# Density and volume per atom of crystals that contain platinum

UPET calculations with PET-MAD-S 1.6 gave the density and volume per atom of the 11 crystals that contain platinum set out in the table. Unlike the other columns, the mean atomic mass is not a computed quantity but follows from the formula.

```
crystal       structure  density (g/cm³)  volume per atom (Å³)  mean atomic mass (u)
Li2GaPt           F-43m             8.52                 13.58                    70
MgPt3N3F3            Pm             8.71                 13.51                    71
TiPtIr2Si4           Pm            10.25                 14.97                    92
Sc2Pt              Pnma             7.80                 20.22                    95
Sr2Pd3PtAs4          Cm             8.13                 20.19                    99
ZrPtGe         P4_2/mmc             9.84                 20.18                   120
PdPtSn8            C222             8.62                 24.11                   125
Pt2Te3Se             Pm             9.24                 25.52                   142
PdPt              Fd-3m            16.56                 15.11                   151
AuPtSnBi           P3m1            12.85                 23.25                   180
LuPt3        Cu3Au type            18.85                 16.74                   190
```

Of the crystals listed, LuPt3 has the highest density, at 18.85 g/cm³, whilst Sc2Pt has the lowest, at 7.80 g/cm³. On the whole, crystals with a higher mean atomic mass also have a higher density. The tendency is not without exceptions. Compare PdPtSn8 and TiPtIr2Si4. Although PdPtSn8 has the higher mean atomic mass (125 u, with 92 u for TiPtIr2Si4), its density is lower, at 8.62 g/cm³ against 10.25 g/cm³. PdPtSn8 is less dense than TiPtIr2Si4 despite its heavier atoms, because they take up more room (24.11 Å³ per atom against 14.97 Å³).

A caution: some of these crystals exist only on paper, and calculations like these cannot show whether they can be made.